### Crystals that contain aluminium, with calculated density and volume per atom

The table below lists density and volume per atom for 17 crystals that contain aluminium, calculated with rev-vdW-DF2 in VASP. Unlike the other columns, the mean atomic mass was not calculated but derived from the formula.

| crystal | density (g/cm³) | volume per atom (Å³) | mean atomic mass (u) |
|---|---|---|---|
| LiAlI4 (P-4m2) | 4.391 | 34.134 | 90.25 |
| AlBiSb2Te6 (R3m) | 6.519 | 31.716 | 124.51 |
| KNaAl2Te4 (I422) | 4.291 | 30.301 | 78.31 |
| AlGe2SbTe5 (P3m1) | 6.053 | 28.410 | 103.56 |
| Al2GeTe4 (R-3m) | 5.487 | 27.537 | 91.00 |
| AlBSb2 (Pmma) | 4.454 | 26.218 | 70.33 |
| AlSe (R3m) | 3.508 | 25.079 | 52.98 |
| AlAuBi2Se5 (P3m1) | 7.754 | 24.671 | 115.20 |
| AlSbAsP (R3m) | 4.335 | 24.387 | 63.66 |
| Al2In3P5 (I-4m2) | 3.872 | 23.726 | 55.33 |
| AlAuTeSe (P4/nmm) | 7.667 | 23.312 | 107.63 |
| AlGe2BiS5 (P3m1) | 4.760 | 20.990 | 60.17 |
| NaAlSi (P4/nmm) | 2.094 | 20.634 | 26.02 |
| Sc6Al2O (Fm-3m) | 3.323 | 18.861 | 37.74 |
| Al4B4SbN7 (Pmm2) | 2.955 | 13.028 | 23.19 |
| ScAlSb2O6 (Pmm2) | 5.350 | 12.770 | 41.15 |
| TaAlO4 (P-4m2) | 7.582 | 9.926 | 45.32 |

- Of all entries, AlAuBi2Se5 has the highest density (7.754 g/cm³) and NaAlSi the lowest (2.094 g/cm³).
- The data show that a higher mean atomic mass is usually found alongside a higher density.
- An exception is found in TaAlO4 and LiAlI4: the density of TaAlO4 is higher (7.582 g/cm³ against 4.391 g/cm³), but its mean atomic mass of 45.32 u is lower than the 90.25 u of LiAlI4.
- Density is the mean atomic mass divided by the volume per atom. The atoms of LiAlI4 are heavier than those of TaAlO4, but each occupies 34.134 Å³, against 9.926 Å³. The larger volume per atom is therefore why LiAlI4 is the less dense crystal.
- ScAlSb2O6 and KNaAl2Te4 form a further pair that does not follow the tendency. For ScAlSb2O6 the density is 5.350 g/cm³ and for KNaAl2Te4 it is 4.291 g/cm³, so the density of ScAlSb2O6 is higher. The mean atomic mass of ScAlSb2O6, 41.15 u, is still lower than that of KNaAl2Te4, 78.31 u.
- The volume per atom accounts for the density of KNaAl2Te4 falling below that of ScAlSb2O6 despite its heavier atoms: 30.301 Å³ for KNaAl2Te4, against 12.770 Å³. As density equals mean atomic mass divided by volume per atom, the extra room more than offsets the additional mass.
- The 3 crystals that contain bismuth have a mean density of 6.344 g/cm³. The others have a mean of 4.669 g/cm³.
- With a density of 7.667 g/cm³, AlAuTeSe is close to TaAlO4 (7.582 g/cm³). The mean atomic mass of the two is nonetheless quite different, 107.63 u for AlAuTeSe and 45.32 u for TaAlO4.